**Summary of Young's modulus, minimum optical phonon frequency and Debye temperature for crystals that contain selenium**

Below are 10 crystals that contain selenium. Their Young's modulus, minimum optical phonon frequency and Debye temperature were calculated using MACE-MPA-0 as implemented in MACE.

<table>
<tr><th>crystal</th><th>structure</th><th>Young's modulus (GPa)</th><th>min. optical phonon at Γ (cm⁻¹)</th><th>elastic Debye temperature (K)</th></tr>
<tr><td>SrLi4Se2I2</td><td>P4/mmm</td><td>27</td><td>22.4</td><td>190</td></tr>
<tr><td>MgHgTeSe</td><td>R3m</td><td>37</td><td>38.5</td><td>165</td></tr>
<tr><td>Mg4Ta2Se9</td><td>P-3c1</td><td>42</td><td>27.2</td><td>196</td></tr>
<tr><td>SnPb6Se7</td><td>I4/mmm</td><td>55</td><td>-58.2</td><td>180</td></tr>
<tr><td>Al3InSe6</td><td>Cm</td><td>57</td><td>44.9</td><td>250</td></tr>
<tr><td>MgCu2SiSe3S</td><td>Cm</td><td>58</td><td>65.9</td><td>270</td></tr>
<tr><td>Ge2Pb2Te3Se</td><td>Pmmm</td><td>62</td><td>-132.1</td><td>198</td></tr>
<tr><td>Pb5SeS4</td><td>R-3m</td><td>62</td><td>17.9</td><td>198</td></tr>
<tr><td>NaLiTa2Se6</td><td>Cmmm</td><td>68</td><td>-149.0</td><td>239</td></tr>
<tr><td>Co3Ge2Se2</td><td>R-3m</td><td>129</td><td>-94.0</td><td>346</td></tr>
</table>

Crystals with a higher Debye temperature tend to have a higher Young's modulus as well. Not every pair fits. Al3InSe6 has a Debye temperature of 250 K and Ge2Pb2Te3Se one of 198 K, yet the Young's modulus of Al3InSe6 (57 GPa) is lower than that of Ge2Pb2Te3Se (62 GPa). Of these crystals, Co3Ge2Se2 has the highest Young's modulus, at 129 GPa, whilst SrLi4Se2I2 has the lowest Young's modulus, at 27 GPa. Any imaginary phonon frequency is listed here as a negative number, and its presence means that this form of the structure is not stable. Whether each of these crystals can actually be made is not something these calculations show. Some exist only on paper.